## Mean nearest-neighbour distance and transverse speed of sound of crystals of space group Pmm2

This entry covers 10 crystals of space group Pmm2. Their mean nearest-neighbour distance and transverse speed of sound come from MACE-MPA-0 calculations run in MACE.

| crystal | mean nearest-neighbour distance (Å) | transverse speed of sound (km/s) |
|---|---|---|
| Ta3Co5Rh2Ru2 | 2.649 | 3.09 |
| TaNbCo5Ru | 2.589 | 3.10 |
| FeCo2Pd3 | 2.584 | 2.62 |
| Fe2Ni6Pd3Pt | 2.568 | 2.73 |
| FeNi2Pt | 2.548 | 2.81 |
| GaIn3P4 | 2.494 | 2.66 |
| FeCo2Ni4Cu | 2.491 | 3.27 |
| PdPtS2 | 2.339 | 1.80 |
| Zr3HfC2N2 | 2.279 | 4.55 |
| Si2Ge3Sn2C | 2.245 | 1.84 |

The largest mean nearest-neighbour distance belongs to Ta3Co5Rh2Ru2, and the smallest to Si2Ge3Sn2C. In this table, the mean nearest-neighbour distance and the transverse speed of sound show no clear relation.